Effective hole mass and band gap for a set of crystals of four elements

The table lists the effective hole mass and band gap of 9 crystals of four elements, calculated with rVV10 in VASP. All values refer to crystal structures that had been relaxed with PBEsol in an earlier step. The mean atomic mass is included for reference. It is derived from the formula rather than from the calculations.

```
crystal    structure  hole mass (mₑ)  mean atomic mass (u)  band gap (eV)
Ga6SbAsP4         Cm             0.1                 61.58          0.653
YSc2InN4       I-4m2             0.4                 43.71          0.769
K2HgCl2F2     I4/mmm             0.6                 55.38          1.725
Al2GaBN4       I-42m             0.6                 23.82          3.224
YScGaN3         P3m1             0.6                 40.93          0.835
K2CdCl2F2     I4/mmm             0.7                 42.79          3.340
K2ZnCl2F2     I4/mmm             0.9                 36.07          3.661
K2MgCl2F2     I4/mmm             1.7                 30.20          4.634
ZnCdC2O6         R32             2.1                 29.78          3.138
```

The largest band gap in the table belongs to K2MgCl2F2 (4.634 eV), the smallest band gap to Ga6SbAsP4 (0.653 eV). A larger effective hole mass is, for most entries, accompanied by a larger band gap. Compared with K2CdCl2F2, ZnCdC2O6 combines a larger effective hole mass (2.1 mₑ versus 0.7 mₑ) with a smaller band gap (3.138 eV versus 3.340 eV), contrary to the tendency stated above. The band gap decreases steadily along the series K2ZnCl2F2 3.661 eV, K2CdCl2F2 3.340 eV, K2HgCl2F2 1.725 eV, which descends one group of the periodic table.